For 9 crystals that contain silicon, formation energy and density were computed with PBEsol, using the unnamed plane-wave code, and are collected below.

```
crystal              formation energy (eV/atom)  density (g/cm³)
Co3Mo3Si2Sn2 (Pm)                        -0.123              8.4
CoNiSi2Ge2 (R-3m)                        -0.371              6.4
RuMoSi4 (P4/mmm)                         -0.284              5.8
Ti3V2WSi2 (Pm)                           -0.200              7.0
HfTi2Co3SiGe2 (Pm)                       -0.736              8.5
ZrNi6Si3Ge3 (P-6m2)                      -0.521              7.6
Hf3Co2Si3 (Cmcm)                         -0.913             10.4
HfCoNiSi2 (C2/m)                         -0.817              8.9
Zr3Si3Sb8 (P-6)                           0.016              6.8
```

Set side by side, formation energy and density mostly run against each other, a higher formation energy going with a lower density. Compared with CoNiSi2Ge2, Co3Mo3Si2Sn2 has a higher formation energy, -0.123 eV/atom against -0.371 eV/atom, and nevertheless a higher density, 8.4 g/cm³ against 6.4 g/cm³.